For 7 crystals of space group I-4m2, the density and volume per atom were computed at the PBE level in the unnamed code and are listed here. We did not compute the mean atomic mass. It was obtained from the chemical formula.

```
crystal    density (g/cm³)  mean atomic mass (u)  volume per atom (Å³)
La2NbO5                6.6                 56.34                  14.3
SnBi2O5                8.3                 77.08                  15.3
InP                    4.6                 72.90                  26.5
Be2CdTe3               5.3                 85.54                  26.7
InSb                   6.9                118.29                  28.3
InAs                   5.3                 94.87                  29.6
Al2Ga3Sb5              4.8                 87.19                  30.1
```

In most cases, the crystals with the larger volume per atom also showed the higher mean atomic mass. Comparing Al2Ga3Sb5 with InSb gave an exception. Al2Ga3Sb5 had a larger volume per atom, 30.1 Å³ against 28.3 Å³, and still a mean atomic mass that was lower, 87.19 u against 118.29 u.

Replacing one element by heavier members of its group gave the series InP 26.5 Å³, InAs 29.6 Å³, InSb 28.3 Å³. The volume per atom did not move consistently in either direction. The 3 crystals that contain indium had a mean volume per atom of 28.1 Å³, the others one of 21.6 Å³.

Densities calculated with PBE are usually slightly too low, because its volumes are slightly larger than measured.